Computed band gaps in crystals of space group I4/mcm

For 7 crystals of space group I4/mcm, we collect here the band gaps as obtained from PBE0 calculations carried out in VASP 6.6.1. The geometries were taken from an earlier relaxation with PBEsol. The mean atomic mass listed in the table follows from the formula alone and was not computed.

```json
[
  {"crystal": "CsPb2Cl5", "mean atomic mass (u)": 91, "band gap (eV)": 5.516},
  {"crystal": "CsPbCl3", "mean atomic mass (u)": 89, "band gap (eV)": 3.590},
  {"crystal": "SrHfO3", "mean atomic mass (u)": 63, "band gap (eV)": 6.461},
  {"crystal": "PbTiO3", "mean atomic mass (u)": 61, "band gap (eV)": 3.524},
  {"crystal": "SrSnO3", "mean atomic mass (u)": 51, "band gap (eV)": 4.221},
  {"crystal": "LaAlO3", "mean atomic mass (u)": 43, "band gap (eV)": 5.728},
  {"crystal": "SrTiO3", "mean atomic mass (u)": 37, "band gap (eV)": 4.121}
]
```

Within this table, the mean atomic mass and the band gap show no clear relation to each other. Among these crystals, SrHfO3 has the largest band gap, at 6.461 eV, while PbTiO3 has the smallest, at 3.524 eV.